Computed elastic constant C12, Debye temperature and effective electron mass of crystals that contain silicon

This table covers 16 crystals that contain silicon. The elastic constant C12, Debye temperature and effective electron mass shown for each were calculated with r2SCAN, with the unnamed plane-wave code as the code.

```
crystal        structure  C12 (GPa)  elastic Debye temperature (K)  electron mass (mₑ)
La2Si3N4O3       P-42_1m        121                         597.30               1.063
Si4GeSn             P3m1         41                         449.67               0.279
Si4Ge5Sn           I-4m2         22                         417.64               0.286
Mg4SiSnO8          F-43m        121                         687.26               0.362
Si7Ge5              P3m1         47                         496.39               0.268
ZnAg2SiSe4           I-4         51                         200.45               0.138
Li2HgSiTe4         I-42m         28                         164.94               0.151
Mg4HfSiO8          F-43m        122                         598.01               0.396
CdSiAs2            I-42d         49                         302.34               0.077
SiC          zinc blende        134                        1192.94               0.289
Mg2SiSnO6             R3        143                         707.68               0.401
SiGeO4             F-43m        125                         535.19               0.505
TiNiSi      half-Heusler        109                         609.87               0.930
SiSnC2              P3m1         92                         670.52               0.404
SnSiO4             F-43m        109                         359.75               0.507
ZrSiO4             F-43m        101                         366.44               0.665
```

Of all the crystals listed, Mg2SiSnO6 has the highest elastic constant C12 at 143 GPa, while Si4Ge5Sn has the lowest at 22 GPa. Broadly speaking, the crystals whose elastic constant C12 is higher are also the ones whose Debye temperature is higher.

For ZnAg2SiSe4 against Si4Ge5Sn it works the other way: the higher elastic constant C12 belongs to ZnAg2SiSe4 (51 GPa against 22 GPa), but the Debye temperature of ZnAg2SiSe4 is lower (200.45 K against 417.64 K). Among the 7 crystals that contain oxygen, the mean elastic constant C12 comes to 120 GPa. The other crystals reach a mean of 64 GPa.